For 18 crystals of the CsCl type, I calculated product of resistivity and mean free path and volume per atom with LDA in VASP, and the table collects them. Unlike the other columns, the mean atomic mass needs no calculation. The formula gives it.

```json
[
  {"crystal": "ReW", "resistivity × mean free path (×10⁻¹⁶ Ω m²)": 4.7, "volume per atom (Å³)": 15.031, "mean atomic mass (u)": 185.03},
  {"crystal": "AuIr", "resistivity × mean free path (×10⁻¹⁶ Ω m²)": 4.8, "volume per atom (Å³)": 15.327, "mean atomic mass (u)": 194.59},
  {"crystal": "VCr", "resistivity × mean free path (×10⁻¹⁶ Ω m²)": 5.4, "volume per atom (Å³)": 11.585, "mean atomic mass (u)": 51.47},
  {"crystal": "GaRu", "resistivity × mean free path (×10⁻¹⁶ Ω m²)": 5.6, "volume per atom (Å³)": 13.104, "mean atomic mass (u)": 85.40},
  {"crystal": "NbMo", "resistivity × mean free path (×10⁻¹⁶ Ω m²)": 6.0, "volume per atom (Å³)": 16.035, "mean atomic mass (u)": 94.43},
  {"crystal": "LiPd", "resistivity × mean free path (×10⁻¹⁶ Ω m²)": 8.4, "volume per atom (Å³)": 12.234, "mean atomic mass (u)": 56.68},
  {"crystal": "CoSn", "resistivity × mean free path (×10⁻¹⁶ Ω m²)": 8.5, "volume per atom (Å³)": 14.533, "mean atomic mass (u)": 88.82},
  {"crystal": "LiAg", "resistivity × mean free path (×10⁻¹⁶ Ω m²)": 8.8, "volume per atom (Å³)": 14.214, "mean atomic mass (u)": 57.41},
  {"crystal": "ScCu", "resistivity × mean free path (×10⁻¹⁶ Ω m²)": 9.4, "volume per atom (Å³)": 15.994, "mean atomic mass (u)": 54.25},
  {"crystal": "LaZn", "resistivity × mean free path (×10⁻¹⁶ Ω m²)": 10.1, "volume per atom (Å³)": 24.313, "mean atomic mass (u)": 102.14},
  {"crystal": "ScCd", "resistivity × mean free path (×10⁻¹⁶ Ω m²)": 11.0, "volume per atom (Å³)": 20.376, "mean atomic mass (u)": 78.68},
  {"crystal": "GaCo", "resistivity × mean free path (×10⁻¹⁶ Ω m²)": 13.1, "volume per atom (Å³)": 11.122, "mean atomic mass (u)": 64.33},
  {"crystal": "TiRu", "resistivity × mean free path (×10⁻¹⁶ Ω m²)": 13.5, "volume per atom (Å³)": 13.824, "mean atomic mass (u)": 74.47},
  {"crystal": "YRh", "resistivity × mean free path (×10⁻¹⁶ Ω m²)": 14.2, "volume per atom (Å³)": 18.852, "mean atomic mass (u)": 95.91},
  {"crystal": "AlCo", "resistivity × mean free path (×10⁻¹⁶ Ω m²)": 16.1, "volume per atom (Å³)": 10.960, "mean atomic mass (u)": 42.96},
  {"crystal": "AlRh", "resistivity × mean free path (×10⁻¹⁶ Ω m²)": 16.6, "volume per atom (Å³)": 12.883, "mean atomic mass (u)": 64.95},
  {"crystal": "TiOs", "resistivity × mean free path (×10⁻¹⁶ Ω m²)": 16.7, "volume per atom (Å³)": 14.111, "mean atomic mass (u)": 119.05},
  {"crystal": "AlIr", "resistivity × mean free path (×10⁻¹⁶ Ω m²)": 22.9, "volume per atom (Å³)": 13.203, "mean atomic mass (u)": 109.60}
]
```

In this set, AlIr has the largest product of resistivity and mean free path: 22.9 ×10⁻¹⁶ Ω m². ReW lies at the other end, with 4.7 ×10⁻¹⁶ Ω m². In this table, knowing the volume per atom of a crystal tells you little about its product of resistivity and mean free path. The two are not clearly linked.